Calculated mean nearest-neighbour distance and surface energy of films with (10-10) faces that contain nitrogen

Here we compare 13 films with (10-10) faces that contain nitrogen. For each, the table gives the mean nearest-neighbour distance and surface energy. These were calculated with PET-OMAD-S, using UPET 0.3.1.

| crystal | crystal structure | film | mean nearest-neighbour distance (Å) | surface energy (J/m²) |
|---|---|---|---|---|
| WN(10-10) | wurtzite | 10.1 Å | 2.007 | 1.260 |
| InN(10-10) | wurtzite | 12.3 Å | 2.112 | 1.327 |
| ZnGeN2(10-10) | R-3m | 5.2 Å | 1.905 | 1.424 |
| ZrN(10-10) | NiAs type | 11.1 Å | 2.253 | 1.718 |
| ScInN2(10-10) | R-3m | 3.7 Å | 2.128 | 1.722 |
| MoN(10-10) | P6_3/mmc | 4.9 Å | 2.081 | 1.737 |
| TaN(10-10) | NiAs type | 5.1 Å | 2.115 | 2.034 |
| HfN(10-10) | NiAs type | 10.9 Å | 2.204 | 2.040 |
| TiN(10-10) | NiAs type | 5.0 Å | 2.009 | 2.254 |
| V2N3(10-10) | P-3m1 | 7.2 Å | 1.684 | 2.345 |
| YZrN2(10-10) | R-3m | 9.5 Å | 2.176 | 2.663 |
| Nb2CN(10-10) | R-3m | 5.4 Å | 2.030 | 2.995 |
| HfTi2N3(10-10) | P-3m1 | 5.4 Å | 1.952 | 3.031 |

For these crystals, the surface energy and the mean nearest-neighbour distance appear unrelated. The range of the surface energy runs from 1.260 J/m² for WN(10-10) to 3.031 J/m² for HfTi2N3(10-10).